Bulk modulus, mean nearest-neighbour distance, Debye temperature and longitudinal speed of sound for a set of crystals of space group P-62m

For 20 crystals of space group P-62m, the bulk modulus, mean nearest-neighbour distance, Debye temperature and longitudinal speed of sound were calculated with PET-OMAD-S, using UPET 0.3.1, and are given in the following table.

```
crystal,bulk modulus (GPa),mean nearest-neighbour distance (Å),elastic Debye temperature (K),longitudinal speed of sound (km/s)
NaLi5,11.8,3.143,275.2,4.919
Mg4PBr5,29.6,2.568,196.1,3.695
Mg4PCl5,35.8,2.492,268.9,4.919
NaSrP,38.1,2.988,337.6,4.896
NaCaP,43.0,2.883,420.0,5.954
CaAgGe,63.1,2.808,262.2,4.114
Mg6Se5S,63.8,2.672,359.9,5.243
Na2Nb3TeS6,68.3,2.523,260.6,4.647
Ti6Ga2B,124.4,2.508,484.7,6.343
Hf3Ga2Cu4,130.9,2.514,320.1,4.398
Zn3Cu2Au7,141.4,2.718,176.0,3.397
Hf3Cu4As2,142.8,2.510,298.5,4.354
Ti3Ta3Si2B,171.2,2.516,428.5,5.630
HfMoSi,178.9,2.606,389.7,5.384
PdMoGe,207.8,2.487,370.3,5.492
Pd5Mo,223.7,2.711,336.8,5.166
Pt5Mo,275.4,2.728,270.9,4.372
TaNb5N6,297.5,2.187,641.2,7.398
TaNb3V2N6,304.4,2.143,730.2,8.013
TaV5N6,313.3,2.036,773.6,8.295
```

The Debye temperature and the longitudinal speed of sound tend to rise together across the table. An exception is Hf3Ga2Cu4 compared with Mg4PCl5. Although Hf3Ga2Cu4 has the higher Debye temperature, 320.1 K against 268.9 K, its longitudinal speed of sound of 4.398 km/s is lower than the 4.919 km/s of Mg4PCl5. The tendency is also violated by Hf3Cu4As2 relative to Na2Nb3TeS6. With 298.5 K, the Debye temperature of Hf3Cu4As2 is higher than the 260.6 K of Na2Nb3TeS6, whereas the longitudinal speed of sound of Hf3Cu4As2 is lower, at 4.354 km/s against 4.647 km/s. The mean longitudinal speed of sound is 7.902 km/s over the 3 crystals that contain nitrogen and 4.878 km/s over the remaining ones. The highest longitudinal speed of sound in the table belongs to TaV5N6, with 8.295 km/s, and the lowest to Zn3Cu2Au7, with 3.397 km/s.